# Crystals of space group F-43m that contain cadmium: elastic constant C44, elastic constant C11 and density

Below are 7 crystals of space group F-43m that contain cadmium with their elastic constant C44, elastic constant C11 and density. The values come from calculations with PET-MAD-S 1.6, run in UPET.

| crystal | C44 (GPa) | C11 (GPa) | density (g/cm³) |
|---|---|---|---|
| BaLaCd4 | 20 | 80.34 | 7.321 |
| SrLaCd4 | 30 | 96.85 | 7.116 |
| CaLaCd4 | 37 | 103.01 | 6.889 |
| KLaCd4 | 20 | 70.48 | 6.541 |
| LiIn2Cd | 1 | 27.88 | 6.482 |
| Mg2TlCd | 4 | 20.59 | 6.452 |
| Na2CdGe | 24 | 47.94 | 4.520 |

- The density is highest for BaLaCd4 (7.321 g/cm³) and lowest for Na2CdGe (4.520 g/cm³).
- Crystals with a higher density mostly have a higher elastic constant C11.
- Compare BaLaCd4 and CaLaCd4. BaLaCd4 has a higher density, 7.321 g/cm³ against 6.889 g/cm³. Yet its elastic constant C11 is lower, 80.34 GPa against 103.01 GPa.
- For KLaCd4, the density is 6.541 g/cm³ and the elastic constant C11 is 70.48 GPa. For LiIn2Cd, they are 6.482 g/cm³ and 27.88 GPa. So the density matches closely, but the elastic constant C11 clearly differs.
- The mean density is 6.967 g/cm³ for the crystals that contain lanthanum. There are 4 of them. The mean for all other crystals is 5.818 g/cm³.